## Computed density of states near the Fermi level and work function for sheets that contain sulfur

This brief covers 9 sheets that contain sulfur. Their density of states near the Fermi level and work function, as listed in the table, were calculated with LDA in SIESTA. The crystal structures had been relaxed beforehand with r2SCAN+D3(BJ).

```
crystal,form,DOS within 0.2 eV of the Fermi level (states/eV per atom),work function (eV)
TaS2,2 layers,0.79,6.30
ReMoS4,2 layers,0.60,4.52
HfTaTe2S2,single layer,0.54,4.91
NbMoS4,2 layers,0.53,6.23
HfTaSe2S2,single layer,0.37,5.35
ZrHfTaS6,2 layers,0.34,5.51
NbW2S6,single layer,0.32,5.99
NbSnSeS3,single layer,0.21,5.66
Nb2PdSe2S4,single layer,0.18,5.57
```

The highest density of states near the Fermi level in the table belongs to TaS2 (0.79 states/eV per atom). The lowest belongs to Nb2PdSe2S4 (0.18 states/eV per atom). Within this set, the density of states near the Fermi level shows no consistent dependence on the work function. TaS2 (work function 6.30 eV, density of states near the Fermi level 0.79 states/eV per atom) and NbMoS4 (work function 6.23 eV, density of states near the Fermi level 0.53 states/eV per atom) are nearly matched in the first property and distinct in the second. Averaged over the 3 crystals that contain selenium, the density of states near the Fermi level is 0.25 states/eV per atom. For the remaining crystals the mean is 0.52 states/eV per atom.